## Work function and density of states near the Fermi level of films with (0001) faces

The work function and density of states near the Fermi level of 10 films with (0001) faces are tabulated below. I obtained them from calculations with PBE, carried out in PySCF. All structures used here had already been relaxed with PBEsol.

| crystal | crystal structure | film | work function (eV) | DOS within 0.2 eV of the Fermi level (states/eV per atom) |
|---|---|---|---|---|
| TaGe2(0001) | – | 9 Å, Ge at the surface | 4.47 | 0.678 |
| Nb2WMo2(0001) | R-3m | 9.2 Å | 4.00 | 0.882 |
| NbSi2(0001) | P6_222 | 6.6 Å | 4.24 | 0.876 |
| Ti3In(0001) | – | 7 Å, In at the surface | 4.14 | 2.198 |
| TaSi2(0001) | P6_222 | 8.7 Å | 4.36 | 0.755 |
| SnSb2(0001) | – | 11 Å, Sn at the surface | 4.52 | 0.557 |
| Ru(0001) | hcp | 6.4 Å | 4.99 | 0.845 |
| Au(0001) | hcp | 7.2 Å | 5.21 | 0.311 |
| CuAu2(0001) | P-3m1 | 13.3 Å | 4.90 | 0.285 |
| CrSn2(0001) | – | 7 Å, Cr at the surface | 4.08 | 0.694 |

Density of states near the Fermi level and work function broadly move in opposite directions. Most crystals with a higher density of states near the Fermi level have a smaller work function. One exception is Ru(0001): its density of states near the Fermi level is higher than that of TaGe2(0001) (0.845 states/eV per atom against 0.678 states/eV per atom), yet its work function is larger (4.99 eV against 4.47 eV). NbSi2(0001) and CrSn2(0001) are a second exception: NbSi2(0001) has the higher density of states near the Fermi level (0.876 states/eV per atom against 0.694 states/eV per atom), yet its work function of 4.24 eV is larger than the 4.08 eV of CrSn2(0001). I find the highest density of states near the Fermi level for Ti3In(0001), 2.198 states/eV per atom, and the lowest density of states near the Fermi level for CuAu2(0001), 0.285 states/eV per atom.